This table holds the change in volume per atom, density of states near the Fermi level and substitution energy that I calculated for 10 point defects in crystals that contain antimony. The calculations were done with r2SCAN in VASP 6.6.1.

| crystal | crystal structure | defect | change in volume (%) | DOS within 0.4 eV of the Fermi level (states/eV per atom) | substitution energy (eV) |
|---|---|---|---|---|---|
| SrHfSb2 | R-3m | Si-doped, cell of 28 atoms | −1.2 | 0.20 | 1.31 |
| TiSb2 | I4/mcm | Mo-doped, cell of 24 atoms | −0.5 | 0.48 | 1.61 |
| LaPd2Sb2 | P4/nmm | Hf-doped, cell of 30 atoms | −0.2 | 0.39 | 3.64 |
| Ti2SbP | P6_3/mmc | Sn-doped, cell of 32 atoms | 0.1 | 0.51 | 0.83 |
| Ti3Sb | Pm-3n | In-doped, cell of 32 atoms | 0.3 | 1.38 | 1.00 |
| GeSb2Te4 | R-3m | Al-doped, cell of 28 atoms | 0.6 | 0.40 | −1.07 |
| Sb | R-3m | Bi-doped, cell of 32 atoms | 0.6 | 0.18 | 0.02 |
| Al2GaInSb4 | P222 | Ti-doped, cell of 32 atoms | 0.8 | 0.40 | −0.19 |
| AlBSb2 | R3m | Zn-doped, cell of 28 atoms | 1.9 | 0.14 | −1.79 |
| Ga2InBi2Sb | P3m1 | Pb-doped, cell of 24 atoms | 3.2 | 0.14 | 0.60 |

The largest value of change in volume per atom in this set, 3.2 %, is that of Pb-doped Ga2InBi2Sb. The smallest, −1.2 %, is that of Si-doped SrHfSb2. As a rule, the substitution energy is lower where the change in volume per atom is larger, though not in every case. Pb-doped Ga2InBi2Sb and Al-doped GeSb2Te4 are an exception. Pb-doped Ga2InBi2Sb has the larger change in volume per atom (3.2 % against 0.6 %). Yet its substitution energy is higher, at 0.60 eV against −1.07 eV. I also find the tendency broken by Hf-doped LaPd2Sb2 and Si-doped SrHfSb2. The change in volume per atom of Hf-doped LaPd2Sb2 is larger, −0.2 % compared with −1.2 %, but its substitution energy of 3.64 eV is higher than the 1.31 eV of Si-doped SrHfSb2.

Defect energies are for neutral defects, with atoms exchanged with the pure elements.